# Crystals that contain tantalum: calculated Fermi velocity and density of states near the Fermi level

The following table summarises calculated Fermi velocity and density of states near the Fermi level for 17 crystals that contain tantalum, obtained with SCAN in VASP. Structural relaxation had been carried out with r2SCAN before the properties were calculated. The column for the mean atomic mass requires no calculation, as its values are determined by the chemical formula alone.

| crystal | mean Fermi velocity (×10⁵ m/s) | mean atomic mass (u) | DOS within 0.2 eV of the Fermi level (states/eV per atom) |
|---|---|---|---|
| TaN (NiAs type) | 4.07 | 97.48 | 0.2 |
| TaAlSiC (R3m) | 6.68 | 62.01 | 0.2 |
| HfTaCN (R3m) | 7.81 | 96.36 | 0.3 |
| TaWN2 (Imm2) | 5.58 | 98.20 | 0.3 |
| TaMoN2 (Imm2) | 5.05 | 76.23 | 0.3 |
| TaCd3 (Cu3Au type) | 5.75 | 129.55 | 0.3 |
| TaWMo2 (P2/m) | 7.79 | 139.17 | 0.4 |
| TaPd2 (I4/mmm) | 5.08 | 131.26 | 0.4 |
| TaCuRhRu (P4mm) | 3.99 | 112.12 | 0.4 |
| TaAlNiAg (F-43m) | 4.70 | 93.62 | 0.5 |
| Ta2AlCu (Pmmm) | 4.32 | 113.11 | 0.5 |
| TaCrN2 (Imm2) | 2.74 | 65.24 | 0.5 |
| TaW2C (R-3m) | 4.10 | 140.16 | 0.6 |
| TiTaSiC (R3m) | 4.57 | 67.23 | 0.6 |
| TaAlCoCu (Pmm2) | 3.67 | 82.60 | 0.6 |
| TiTaRu2 (Heusler) | 3.17 | 107.74 | 0.9 |
| TaCuRu2 (Heusler) | 2.94 | 111.66 | 1.3 |

The density of states near the Fermi level and the Fermi velocity broadly move in opposite directions. Where the density of states near the Fermi level is higher, the Fermi velocity is usually lower. Comparing TaWMo2 with TaN shows a departure from the tendency: TaWMo2 has the higher density of states near the Fermi level (0.4 states/eV per atom versus 0.2 states/eV per atom) but the higher Fermi velocity (7.79 ×10⁵ m/s versus 4.07 ×10⁵ m/s). For the 3 crystals that contain ruthenium, the Fermi velocity averages 3.37 ×10⁵ m/s. The remaining entries average 5.14 ×10⁵ m/s. For TaCrN2 2.74 ×10⁵ m/s, TaMoN2 5.05 ×10⁵ m/s, TaWN2 5.58 ×10⁵ m/s, each step down the group of the varying element raises the Fermi velocity. The two ends of the range in Fermi velocity are marked by HfTaCN, with 7.81 ×10⁵ m/s, and by TaCrN2, with 2.74 ×10⁵ m/s.